Young's modulus, formation energy and bulk modulus for a set of crystals that contain nickel

This table gives the Young's modulus, formation energy and bulk modulus of 13 crystals that contain nickel. The figures were calculated, using PBEsol within the unnamed code.

```
crystal                     Young's modulus (GPa)  formation energy (eV/atom)  bulk modulus (GPa)
Zr2NiPtGe2 (P-4m2)                            191                     -0.9213                 154
Ni3PtAs8 (R-3)                                184                     -0.3451                 137
Ni2SiGe (Pmm2)                                169                     -0.3857                 172
CaNiCl3 (cubic perovskite)                     42                     -1.2628                  61
NiMoSi (half-Heusler)                         127                     -0.0088                 197
Ni3Cu (Cu3Au type)                            240                      0.0364                 215
ZrNi4Cu (F-43m)                               245                     -0.3785                 200
V3Ni (Pm-3n)                                  269                     -0.1771                 218
MgInNi2 (Heusler)                             115                     -0.1998                 122
Sr3NiO4 (Pm-3m)                               139                     -2.0044                 102
LuY3Ni4Sb4 (P-43m)                            159                     -0.9340                 103
NiPtAs4 (P2_1/c)                              199                     -0.4053                 142
CoNi4Si10 (Immm)                              178                     -0.5014                 163
```

For the formation energy, the extremes are Ni3Cu (0.0364 eV/atom) and Sr3NiO4 (-2.0044 eV/atom), the former being the highest and the latter the lowest. The bulk modulus and the formation energy tend to rise together: a higher bulk modulus mostly goes with a higher formation energy. The trend does not hold for CoNi4Si10 and MgInNi2. Although the bulk modulus of CoNi4Si10 is higher (163 GPa against 122 GPa), its formation energy of -0.5014 eV/atom is lower than the -0.1998 eV/atom of MgInNi2. With bulk moduli of 102 GPa and 103 GPa, Sr3NiO4 and LuY3Ni4Sb4 are close in this respect, yet the formation energy is -2.0044 eV/atom for the one and -0.9340 eV/atom for the other.